**A table of effective hole mass and Debye temperature for elemental crystals**

The table we put together listed the effective hole mass and Debye temperature of 7 elemental crystals, all calculated with r2SCAN in GPAW 26.7.0.

```
crystal        hole mass (mₑ)  elastic Debye temperature (K)
Si (I4/mmm)               0.3                          573.4
Si (P6_3/mmc)             0.3                          653.4
Si (diamond)              0.2                          657.2
Te (P3_121)               0.2                          142.1
Te (P3_221)               0.2                          140.0
C (Ia-3)                  0.5                         2242.9
C (P6_3/mmc)              0.4                         2283.8
```

Crystals whose Debye temperature was higher usually had an effective hole mass that was larger as well, with some exceptions. One exception was Si (diamond) against Si (I4/mmm). Si (diamond) had the higher Debye temperature (657.2 K against 573.4 K), yet its effective hole mass was smaller, 0.2 mₑ against 0.3 mₑ. Of all the crystals, C (P6_3/mmc) had the highest Debye temperature, 2283.8 K, and Te (P3_221) had the lowest Debye temperature, 140.0 K.